# Computed elastic constant C12, elastic constant C13, shear modulus and elastic constant C11 for crystals of space group R-3m

For 6 crystals of space group R-3m, we calculated the elastic constant C12, elastic constant C13, shear modulus and elastic constant C11 with PBEsol, using the unnamed code, and the results are collected in the table below.

```
crystal     C12 (GPa)  C13 (GPa)  shear modulus (GPa)  C11 (GPa)
Mg3ZnSi2O8      121.5        106                107.6      334.4
Sr3V2O8          53.2         69                 36.3      122.8
Li2HCl           25.4         11                 21.3       68.2
BaHgO2           31.5         45                 12.1       64.4
InCu2N           90.0         86                 27.9      145.1
V2GaC            92.4        111                 97.6      347.5
```

The highest shear modulus in the table belongs to Mg3ZnSi2O8 (107.6 GPa), and the lowest belongs to BaHgO2 (12.1 GPa). There is a broad tendency for the shear modulus to be higher in crystals whose elastic constant C11 is higher. The trend does not hold for InCu2N and Sr3V2O8. Although the elastic constant C11 of InCu2N, 145.1 GPa, is higher than that of Sr3V2O8, 122.8 GPa, its shear modulus is lower, at 27.9 GPa against 36.3 GPa.